The table lists the elastic constant C33, band gap and Young's modulus of 7 crystals that contain indium, which I calculated with r2SCAN+rVV10 in the unnamed plane-wave code.

```
crystal,structure,C33 (GPa),band gap (eV),Young's modulus (GPa)
In3As2P,P3m1,118.47,0.374,78.55
In2SeS,P-3m1,35.93,1.030,41.11
GaInP2,P3m1,171.15,1.055,106.68
GaInS2,P6_3mc,37.42,1.477,49.21
YScInN3,P3m1,362.75,1.523,283.43
AlGa2In2P5,I-4m2,124.14,1.559,112.88
ScAlIn2O6,P-6m2,298.82,2.867,202.21
```

The Young's modulus ranges from 41.11 GPa for In2SeS to 283.43 GPa for YScInN3. As a tendency, I see a higher elastic constant C33 in the crystals whose Young's modulus is higher. An exception to this tendency: AlGa2In2P5 has a Young's modulus of 112.88 GPa, above the 106.68 GPa of GaInP2, but its elastic constant C33 (124.14 GPa) is lower than that of GaInP2 (171.15 GPa).